# Table of density of states near the Fermi level and degree of spin polarisation near the Fermi level for elemental crystals

Calculated data: density of states near the Fermi level and degree of spin polarisation near the Fermi level of 6 elemental crystals. Method: WC. Program: Elk 10.4.9. Structures were relaxed with PBEsol before these calculations.

| crystal | structure | DOS within 0.2 eV of the Fermi level (states/eV per atom) | degree of spin polarisation (%) |
|---|---|---|---|
| Er | hcp | 7.827 | 82.1 |
| Ni | hcp | 1.970 | 82.2 |
| Co | fcc | 1.141 | 72.5 |
| Fe | bcc | 0.948 | 43.3 |
| Ni | bcc | 1.691 | 51.6 |
| Co | hcp | 0.838 | 59.3 |

The degree of spin polarisation near the Fermi level follows the density of states near the Fermi level in most cases. A higher density of states near the Fermi level tends to mean a higher degree of spin polarisation near the Fermi level. Compare Er with Ni (hcp). Er has the higher density of states near the Fermi level (7.827 states/eV per atom against 1.970 states/eV per atom), but its degree of spin polarisation near the Fermi level is lower (82.1 % against 82.2 %). The degree of spin polarisation near the Fermi level of Ni (hcp) is 82.2 %, the highest here. The degree of spin polarisation near the Fermi level of Fe is 43.3 %, the lowest here. Crystals that have the hcp structure number 3. On average their degree of spin polarisation near the Fermi level is 74.5 %. For the remaining crystals it is 55.8 %.